## A comparison of bulk modulus, lattice parameter b, shear modulus and volume per atom in crystals of space group P2/m that contain oxygen

The table gives calculated values of the bulk modulus, lattice parameter b, shear modulus and volume per atom for 12 crystals of space group P2/m that contain oxygen. The calculations were done in SevenNet with SevenNet-l3i5+D3(BJ).

```
crystal,bulk modulus (GPa),b (Å),shear modulus (GPa),volume per atom (Å³)
Bi4Te4SO,41,4.14,15,28.4
TaSbO5,156,3.85,65,13.9
GeSn3O8,189,3.16,91,11.7
HfCd4SiO8,155,3.09,49,12.1
Cd4SiSnO8,157,3.08,48,12.1
AlInCu2O4,159,3.06,53,11.9
SiGeSn2O8,216,3.02,112,10.5
ScAlCu2O4,159,3.02,55,11.3
Cd4SiGeO8,173,2.99,55,11.4
AlGaCu2O4,164,2.91,63,10.5
Si2GeSnO8,238,2.87,142,9.3
Si3GeO8,270,2.74,174,8.3
```

There is a general tendency for the lattice parameter b and the volume per atom to rise together, so a larger lattice parameter b usually comes with a larger volume per atom. GeSn3O8 and Cd4SiSnO8 go against this tendency. GeSn3O8 has the larger lattice parameter b of the two (3.16 Å against 3.08 Å), but its volume per atom (11.7 Å³) is smaller than that of Cd4SiSnO8 (12.1 Å³).